### Calculated product of resistivity and mean free path and maximum zone-centre phonon frequency without LO shift of crystals that contain aluminium

The table collects the calculated product of resistivity and mean free path and maximum zone-centre phonon frequency without LO shift of 10 crystals that contain aluminium, obtained with PBEsol as implemented in Quantum ESPRESSO.

| crystal | structure | resistivity × mean free path (×10⁻¹⁶ Ω m²) | max. phonon at Γ, no LO shift (cm⁻¹) |
|---|---|---|---|
| AlRh | CsCl type | 16.984 | 289.9 |
| TiAlAg2 | P4mm | 10.981 | 304.7 |
| TiAlCu2 | P4mm | 10.350 | 313.2 |
| AlCu | WC type | 12.983 | 320.4 |
| AlFe | CsCl type | 6.018 | 360.1 |
| Al2NiCu | P4/mmm | 10.012 | 363.8 |
| LiAl3 | Cu3Au type | 8.071 | 369.2 |
| Al3NiRhRu | P4mm | 16.358 | 396.8 |
| Al3NiIrRu | P4mm | 15.148 | 407.6 |
| LiAl2Pd | Heusler | 10.724 | 433.9 |

When the crystals are compared by maximum zone-centre phonon frequency without LO shift, no consistent pattern in the product of resistivity and mean free path emerges. Averaged over the 3 crystals that contain nickel, the maximum zone-centre phonon frequency without LO shift is 389.4 cm⁻¹. For the other crystals, the average is 341.6 cm⁻¹. Values of the maximum zone-centre phonon frequency without LO shift range from 289.9 cm⁻¹ for AlRh to 433.9 cm⁻¹ for LiAl2Pd.